# Density of states near the Fermi level, defect formation energy and maximum shift of a host atom of point defects in crystals that contain zirconium: calculated values

The table lists the density of states near the Fermi level, defect formation energy and maximum shift of a host atom of 9 point defects in crystals that contain zirconium. I calculated all values with PBE in VASP.

```
crystal    crystal structure                                           defect  DOS within 0.4 eV of the Fermi level (states/eV per atom)  defect formation energy (eV)  max. shift of a host atom (Å)
ZrW2             cubic Laves                      W vacancy, cell of 23 atoms                                                       0.76                          4.10                          0.074
ZrTiN                 Pmn2_1                     Ti vacancy, cell of 23 atoms                                                       0.65                          3.58                          0.156
ZrHf3N4                Pm-3m                     Zr vacancy, cell of 31 atoms                                                       0.31                          2.30                          0.054
ZrNi2            cubic Laves              Zr-on-Ni antisite, cell of 24 atoms                                                       1.03                          2.21                          0.148
ZrRe2               P6_3/mmc       Re vacancy (site 1 of 2), cell of 35 atoms                                                       0.90                          2.18                          0.088
Zr2HfN3               I4/mmm                     Hf vacancy, cell of 29 atoms                                                       0.26                          2.14                          0.141
Zr3Hf3CN5                 Cm  C-on-N antisite (site 5 of 5), cell of 36 atoms                                                       0.26                          1.89                          0.022
ZrAl3                 I4/mmm                 B interstitial, cell of 33 atoms                                                       0.31                          1.52                          0.496
ZrNb3B8               P6/mmm        B vacancy (site 1 of 2), cell of 23 atoms                                                       0.24                          0.95                          0.043
```

- The density of states near the Fermi level is highest for the Zr-on-Ni antisite in ZrNi2 (1.03 states/eV per atom) and lowest for the B vacancy in ZrNb3B8 (0.24 states/eV per atom).
- The density of states near the Fermi level and the defect formation energy tend to move together in this set: crystals with a higher density of states near the Fermi level usually have a higher defect formation energy.
- The tendency does not hold for the Zr-on-Ni antisite in ZrNi2 and the W vacancy in ZrW2. With 1.03 states/eV per atom against 0.76 states/eV per atom, the Zr-on-Ni antisite in ZrNi2 has the higher density of states near the Fermi level, but its defect formation energy, 2.21 eV, is lower than that of the W vacancy in ZrW2, 4.10 eV.
- Another exception concerns the Re vacancy in ZrRe2 and the Ti vacancy in ZrTiN: the Re vacancy in ZrRe2 has the higher density of states near the Fermi level (0.90 states/eV per atom against 0.65 states/eV per atom), yet its defect formation energy of 2.18 eV is lower than the 3.58 eV of the Ti vacancy in ZrTiN.
- I split the table into the 3 crystals that contain hafnium and the others. The mean density of states near the Fermi level is 0.28 states/eV per atom in the first group and 0.65 states/eV per atom in the second.

The defects carry no charge, and each energy is for exchange of atoms with the pure elements.